The table below lists the mean nearest-neighbour distance and elastic constant C12 of 7 crystals that contain germanium, as calculated with SevenNet-l3i5 in SevenNet. The mean atomic mass is given by the composition and is therefore independent of the calculations reported here.

| crystal | structure | mean atomic mass (u) | mean nearest-neighbour distance (Å) | C12 (GPa) |
|---|---|---|---|---|
| Ge3N4 | P6_3/m | 39.1 | 1.8523 | 136.60 |
| Ge3N4 | I-43d | 39.1 | 1.8640 | 143.77 |
| ZrGeO3 | cubic perovskite | 42.4 | 2.2431 | 78.40 |
| Ni2Ge3 | P-3m1 | 67.1 | 2.4933 | 107.20 |
| Ge3Sb4 | P31c | 100.7 | 2.7011 | 19.53 |
| Ge2SnS3 | P-3m1 | 60.0 | 2.7708 | 35.48 |
| GePb | wurtzite | 139.9 | 2.7865 | 30.07 |

The highest elastic constant C12 in the table belongs to Ge3N4 (I-43d) (143.77 GPa), the lowest to Ge3Sb4 (19.53 GPa). A higher elastic constant C12 is, for the most part, accompanied by a lower mean atomic mass. This does not hold for Ni2Ge3 and ZrGeO3. The elastic constant C12 is 107.20 GPa for Ni2Ge3 and 78.40 GPa for ZrGeO3, while the mean atomic mass is 67.1 u and 42.4 u, so the mean atomic mass of Ni2Ge3 is higher.